### Minimum optical phonon frequency and formation energy of crystals of space group P-4m2 that contain oxygen

This page collects calculated values of minimum optical phonon frequency and formation energy for 15 crystals of space group P-4m2 that contain oxygen. All calculations were carried out in SevenNet with SevenNet-0.

| crystal | min. optical phonon at Γ (cm⁻¹) | formation energy (eV/atom) |
|---|---|---|
| Si2SnCO8 | −168.37 | −1.79 |
| ZrHf3O8 | −50.17 | −3.48 |
| Zr2HfSiO8 | −252.55 | −2.94 |
| ScNbO4 | −113.15 | −2.90 |
| TaAlO4 | −86.84 | −2.72 |
| Rb3K3Cu2O2 | 26.77 | −0.38 |
| TiSi2SnO8 | −106.91 | −2.50 |
| ZrHfO4 | 35.02 | −3.43 |
| LaTaO4 | −156.84 | −2.96 |
| YTaO4 | −132.97 | −3.06 |
| CaZnO2 | 185.60 | −2.11 |
| LaNbO4 | −185.95 | −2.80 |
| ZrHfGe2O8 | −140.25 | −2.31 |
| YNbO4 | −138.77 | −2.90 |
| Si3SnO8 | −132.08 | −2.41 |

The formation energy is highest for Rb3K3Cu2O2 and lowest for ZrHf3O8, with values of −0.38 eV/atom and −3.48 eV/atom respectively. No clear relation between the minimum optical phonon frequency and the formation energy is apparent in this table.

Any negative frequency listed in the table above represents an imaginary mode. Its presence means that the structure, as given, is not stable.